## Crystals of space group R3 that contain oxygen: lattice parameter a, elastic constant C12 and elastic constant C13

All the values in the table below come from calculations, not measurements: SevenNet-l3i5+D3(BJ) in SevenNet 0.13.0 was used to work out the lattice parameter a, elastic constant C12 and elastic constant C13 of 10 crystals of space group R3 that contain oxygen.

```
crystal	a (Å)	C12 (GPa)	C13 (GPa)
Na2NbBiO6	5.618	84.0	91.56
KLiNbSbO6	5.490	53.7	81.85
Cd2GeSnO6	5.462	148.7	107.84
HfZn2PbO6	5.390	132.4	106.51
HfZn2SnO6	5.316	142.2	118.19
TiZn2PbO6	5.299	143.8	112.39
ScGa2InO6	5.251	154.7	101.18
HfZn2GeO6	5.180	161.1	133.72
HfZn2SiO6	5.090	175.4	145.50
ScAlGa2O6	5.060	170.1	117.22
```

The lattice parameter a ranges from 5.060 Å for ScAlGa2O6 up to 5.618 Å for Na2NbBiO6. There is a tendency here: the higher the elastic constant C12, the smaller the lattice parameter a. It does not hold for every pair.

Compare Cd2GeSnO6 with HfZn2SnO6. Although Cd2GeSnO6 has the higher elastic constant C12 of the two (148.7 GPa and 142.2 GPa), its lattice parameter a of 5.462 Å is larger than the 5.316 Å of HfZn2SnO6. The series HfZn2SiO6 5.090 Å, HfZn2GeO6 5.180 Å, HfZn2SnO6 5.316 Å, HfZn2PbO6 5.390 Å changes just one element, going down a group of the periodic table. At each step, the lattice parameter a increases.